Band gaps for a set of crystals of space group R3

This table gives the band gaps of 6 crystals of space group R3. The figures were calculated, using LDA within SIESTA. Before these calculations, the structures were relaxed using r2SCAN, which is not the method used for the values here. The column of mean atomic masses needs no calculation, since it comes straight from the formula.

| crystal | mean atomic mass (u) | band gap (eV) |
|---|---|---|
| Zr3Ge3N8 | 43.12 | 2.16 |
| AlRu2BiO6 | 53.41 | 0.00 |
| Ni6IrRuSi6Ge2 | 59.95 | 0.00 |
| Zr3Sn3N8 | 52.99 | 1.06 |
| LiTi2BiO6 | 40.76 | 2.75 |
| Zr3Si3N8 | 33.57 | 2.31 |

The series Zr3Si3N8 2.31 eV, Zr3Ge3N8 2.16 eV, Zr3Sn3N8 1.06 eV replaces one element by the next one down its group, and the band gap drops each time. There is a tendency, rather than a strict rule, for a larger band gap to accompany a lower mean atomic mass. Compare LiTi2BiO6 with Zr3Si3N8. The band gap is 2.75 eV for LiTi2BiO6 and 2.31 eV for Zr3Si3N8, so LiTi2BiO6 has the larger band gap, but its mean atomic mass is higher: 40.76 u against 33.57 u.